The table lists the mean nearest-neighbour distance and formation energy of 9 crystals that contain nitrogen, calculated with PBE+D3 in CP2K 2026.2. The calculations do not produce the mean atomic mass. It follows from the formula.

```
crystal    structure  mean nearest-neighbour distance (Å)  formation energy (eV/atom)  mean atomic mass (u)
Zn4SbBr2N      I-4m2                               2.3915                     −0.0651                  69.6
In2PN          P-4m2                               2.3206                      0.0054                  68.7
AlGaSbN         Pmm2                               2.1494                     −0.1949                  58.1
GaIn2N3         P3m1                               2.0690                     −0.1088                  56.9
GaIn3N4        P-43m                               2.0652                     −0.0943                  58.8
AlGaInN3        P3m1                               1.9583                     −0.5587                  42.3
Al2InN3           Cm                               1.9375                     −0.9525                  35.1
Al4GaInN6         Cm                               1.9161                     −1.0586                  31.4
ZnGeN2           R3m                               1.8914                     −0.0914                  41.5
```

When we move to crystals whose mean atomic mass is higher, the mean nearest-neighbour distance mostly becomes larger too. Compare GaIn3N4 with AlGaSbN: the mean atomic mass is 58.8 u for GaIn3N4 and 58.1 u for AlGaSbN, while the mean nearest-neighbour distance is 2.0652 Å and 2.1494 Å. So the crystal with the higher mean atomic mass here has the smaller mean nearest-neighbour distance. Of all entries, Zn4SbBr2N has the largest mean nearest-neighbour distance, at 2.3915 Å, and ZnGeN2 the smallest mean nearest-neighbour distance, at 1.8914 Å.